### Band gap and effective electron mass in a set of crystals of space group C2/m

The table below lists band gap and effective electron mass for 6 crystals of space group C2/m, calculated with PBE+D4 in VASP 6.6.1. Before these calculations, all structures were relaxed with PBEsol. The mean atomic mass is fixed by the formula and is not an output of the calculations.

```json
[
  {"crystal": "LiCu7O4", "mean atomic mass (u)": 43.0, "band gap (eV)": 1.0, "electron mass (mₑ)": 2.478},
  {"crystal": "NaCu7O4", "mean atomic mass (u)": 44.3, "band gap (eV)": 0.9, "electron mass (mₑ)": 1.603},
  {"crystal": "Cs2LiGaH4F2", "mean atomic mass (u)": 38.5, "band gap (eV)": 2.6, "electron mass (mₑ)": 0.599},
  {"crystal": "CsNa3S2", "mean atomic mass (u)": 44.3, "band gap (eV)": 2.0, "electron mass (mₑ)": 0.314},
  {"crystal": "TlCu7O4", "mean atomic mass (u)": 59.4, "band gap (eV)": 0.6, "electron mass (mₑ)": 0.179},
  {"crystal": "InCu7O4", "mean atomic mass (u)": 52.0, "band gap (eV)": 0.3, "electron mass (mₑ)": 0.162}
]
```

The largest band gap in the table belongs to Cs2LiGaH4F2 (2.6 eV), the smallest to InCu7O4 (0.3 eV). In most pairs of crystals, the one with the higher mean atomic mass has the smaller band gap. For CsNa3S2 and LiCu7O4 the order is different: CsNa3S2 has the higher mean atomic mass (44.3 u versus 43.0 u), while its band gap (2.0 eV) is larger than that of LiCu7O4 (1.0 eV).